We begin with a table of 13 crystals of two elements, giving the minimum optical phonon frequency and density of each as calculated with MACE-MPA-0 in the program MACE.

| crystal | structure | min. optical phonon at Γ (cm⁻¹) | density (g/cm³) |
|---|---|---|---|
| HfS | WC type | 240.78 | 10.19 |
| Nb3W4 | C2/m | 137.05 | 14.25 |
| ThB6 | Pm-3m | 130.84 | 7.13 |
| FeNi2 | Pmmm | 96.82 | 8.51 |
| MoN | wurtzite | 86.05 | 7.60 |
| ZnF2 | P4_2/mnm | 79.18 | 4.66 |
| MnF2 | rutile | 65.86 | 3.69 |
| Nb2W3 | Fmmm | 62.36 | 14.54 |
| Al3Ge | P6_3/mmc | 55.79 | 3.75 |
| MgPb3 | Cu3Au type | 42.25 | 9.15 |
| Al6Co | C2/m | 15.71 | 3.53 |
| TaSi | Cmmm | -81.86 | 11.19 |
| Ir2Si | P6_3/mmc | -181.18 | 16.55 |

The density is highest for Ir2Si (16.55 g/cm³) and lowest for Al6Co (3.53 g/cm³). Setting the density against the minimum optical phonon frequency, we find no consistent pattern in these crystals.

Where a phonon frequency is listed as negative, it is in fact imaginary. Such a mode indicates that this form of the structure is unstable.